## Results for crystals that contain magnesium: band gap and mean nearest-neighbour distance

Here you find 15 crystals that contain magnesium, each with its band gap and mean nearest-neighbour distance. These numbers come from r2SCAN+rVV10 calculations run in VASP.

```
crystal     structure  band gap (eV)  mean nearest-neighbour distance (Å)
CaMgC2O6          R-3           5.77                                 1.48
MgHgW2O8           P2           2.80                                 1.90
MgSn5O6          Pmm2           0.16                                 2.13
MgGe2          rutile           0.00                                 2.38
MgSnS2           P4mm           0.92                                 2.53
MgSe      zinc blende           3.31                                 2.56
MgCd3Se4        P-43m           1.54                                 2.59
Mg3BeTe4        P-43m           2.91                                 2.60
MgSn5Se6         P4mm           0.18                                 2.78
MgAg        CsCl type           0.00                                 2.85
MgCd        CsCl type           0.00                                 2.99
BaMgIn3         I-4m2           0.00                                 3.06
Lu2MgTa       Heusler           0.00                                 3.10
Mg3Sc        P6_3/mmc           0.00                                 3.14
Lu2MgIn       Heusler           0.00                                 3.17
```

The band gap and the mean nearest-neighbour distance tend to move in opposite directions: where the band gap is larger, the mean nearest-neighbour distance is usually smaller. Mg3BeTe4 and MgSn5O6 go against this tendency. With a band gap of 2.91 eV, Mg3BeTe4 is above MgSn5O6 (0.16 eV), while the mean nearest-neighbour distance of Mg3BeTe4, 2.60 Å, is larger than that of MgSn5O6, 2.13 Å.

MgSn5Se6 and MgGe2 form a further exception: MgSn5Se6 has the larger band gap of the two (0.18 eV against 0.00 eV), but its mean nearest-neighbour distance is larger than that of MgGe2 (2.78 Å against 2.38 Å). Among the entries, 3 crystals contain oxygen. Their band gap averages 2.91 eV, and that of the other crystals 0.74 eV.